This entry records formation energy and density of states near the Fermi level of 13 crystals of space group P4/nmm. The values were calculated with PBEsol, using ABINIT.

```
crystal	formation energy (eV/atom)	DOS within 0.2 eV of the Fermi level (states/eV per atom)
LaNiBN	-1.0470	0.43
TaVN	-1.0215	0.41
CaNiBN	-0.9584	0.14
TaMoN	-0.9244	0.26
TaNbN	-0.8511	0.55
AlNiBN	-0.4191	0.17
LaAgPb2	-0.3900	0.54
AlCo	-0.2426	0.84
LaAl2Ag	-0.2239	0.44
TiAl	-0.1851	0.94
ZrAg	-0.1538	0.56
AlCu	-0.1476	0.24
AlAg	-0.0977	0.25
```

In this set, density of states near the Fermi level and formation energy appeared unrelated. The formation energy ranged from -1.0470 eV/atom for LaNiBN to -0.0977 eV/atom for AlAg.